Lithium interstitials: calculated defect formation energy and maximum shift of a host atom

Listed here are 9 lithium interstitials together with their defect formation energy and maximum shift of a host atom, as calculated in SevenNet at the SevenNet-0 level.

```
crystal     crystal structure                                                                      defect  defect formation energy (eV)  max. shift of a host atom (Å)
La5YO9                     Cm                                           Li interstitial, cell of 31 atoms                         1.107                           0.60
Si7Ge                     R3m   Li interstitial, +1% biaxial strain in the (0001) plane, cell of 33 atoms                        −0.112                           0.07
Zn2Ga3InO8               R-3m                                           Li interstitial, cell of 29 atoms                        −0.347                           0.28
AlInP2                    R3m                                           Li interstitial, cell of 29 atoms                        −0.687                           0.08
ZnSiAs2                 I-42d                                           Li interstitial, cell of 33 atoms                        −0.731                           0.06
SnO2                 P4_2/mnm                                           Li interstitial, cell of 25 atoms                        −1.048                           0.12
SrCuO2                   Cmcm                                           Li interstitial, cell of 33 atoms                        −1.067                           0.16
CdS                     I-4m2  Li interstitial, −0.5% biaxial strain in the (001) plane, cell of 33 atoms                        −1.516                           0.12
InBiH6                 P4/mmm                                           Li interstitial, cell of 33 atoms                        −1.694                           1.00
```

Within this set, the maximum shift of a host atom and the defect formation energy vary largely independently of each other. In terms of defect formation energy, the Li interstitial in La5YO9 comes top with 1.107 eV and the Li interstitial in InBiH6 bottom with −1.694 eV. The energies listed are for neutral defects, and the atoms removed or added are exchanged with the pure elements.